# Computed shear modulus, Poisson's ratio and longitudinal speed of sound: crystals that contain bromine

Below are shear modulus, Poisson's ratio and longitudinal speed of sound of 16 crystals that contain bromine. All values were calculated with PBEsol in the unnamed plane-wave code.

```
crystal         structure  shear modulus (GPa)  Poisson's ratio  longitudinal speed of sound (km/s)
PdPtBr4                Pc                  6.9            0.238                               1.768
CsKAg4IBrCl4           Pm                  3.4            0.350                               1.826
Rb2Au2IBr5             P1                  5.0            0.349                               1.987
Cs6BrCl3O            R-3c                  6.3            0.272                               2.266
Cs6Br3ClO            R-3c                  7.0            0.257                               2.304
Cs2Pb2I3Br3          Cmmm                  7.1            0.325                               2.383
LaScBr4Cl2             Pm                  8.6            0.231                               2.449
In2IBr               C2/m                  9.8            0.298                               2.480
Bi4IBr3O4              Pm                 19.3            0.269                               2.791
YCd2BiBr2O4            Pm                 14.9            0.311                               3.038
K4IBr2Cl           I4/mmm                  9.1            0.280                               3.080
CuAgBr2             P-4m2                  6.8            0.426                               3.112
RbSn2AsBr2          P-6m2                 12.9            0.319                               3.131
La2Br5Cl               Pm                 16.6            0.278                               3.281
Sr5Br8Cl2            P4/n                 14.6            0.285                               3.374
CuBr          zinc blende                 12.7            0.392                               3.623
```

- The highest shear modulus belongs to Bi4IBr3O4 (19.3 GPa), the lowest to CsKAg4IBrCl4 (3.4 GPa).
- The longitudinal speed of sound and the shear modulus tend to rise together: a higher longitudinal speed of sound mostly comes with a higher shear modulus.
- CuBr does not fit this trend. Its longitudinal speed of sound is higher than that of Bi4IBr3O4 (3.623 km/s against 2.791 km/s), yet its shear modulus is lower (12.7 GPa against 19.3 GPa).
- CuAgBr2 is also an exception. Its longitudinal speed of sound is higher than that of LaScBr4Cl2 (3.112 km/s against 2.449 km/s), yet its shear modulus is lower (6.8 GPa against 8.6 GPa).
- The 4 crystals that contain caesium have a mean shear modulus of 6.0 GPa, the others one of 11.4 GPa.